The table lists the surface energy, density of states near the Fermi level and work function of 14 films that contain copper, calculated with r2SCAN in GPAW 26.7.0.

```
crystal          crystal structure    film  surface energy (J/m²)  DOS within 0.2 eV of the Fermi level (states/eV per atom)  work function (eV)
CuS2(001)                     Pa-3   8.6 Å                   0.32                                                      0.626               5.284
CuAuSnBi(11-20)               P3m1   8.7 Å                   0.62                                                      0.410               4.490
Al3Cu2Ag(110)                 P2/m   7.1 Å                   0.77                                                      0.248               4.452
CuO(101)                  P4_2/mmc  10.1 Å                   0.80                                                      0.576               5.439
Cu3Sn(100)                    Pmmn   4.3 Å                   0.99                                                      0.495               4.602
CoCuSn2(10-10)               P-3m1   6.9 Å                   1.13                                                      0.595               4.395
CuAg(001)                   P2_1/m  17.9 Å                   1.20                                                      0.267               4.323
Cu2Pt(001)                  P2_1/m  12.8 Å                   1.38                                                      0.395               5.178
Al3CoNiCu(010)                Amm2   6.1 Å                   1.62                                                      0.426               4.754
Cu5Pt(100)                    C2/m   5.2 Å                   1.74                                                      0.399               4.491
NiCu6(100)                    C2/m   4.1 Å                   1.74                                                      0.446               4.713
ZrCuSiP(100)                P4/nmm   7.1 Å                   1.91                                                      0.423               4.714
AlCu3Pt4(100)               I4/mmm   9.9 Å                   1.91                                                      0.344               5.031
TiNbCu2(110)                  P4mm   8.8 Å                   2.08                                                      0.824               4.372
```

The work function does not follow the density of states near the Fermi level in any evident way in these data. The extremes of work function are CuO(101) with 5.439 eV and CuAg(001) with 4.323 eV.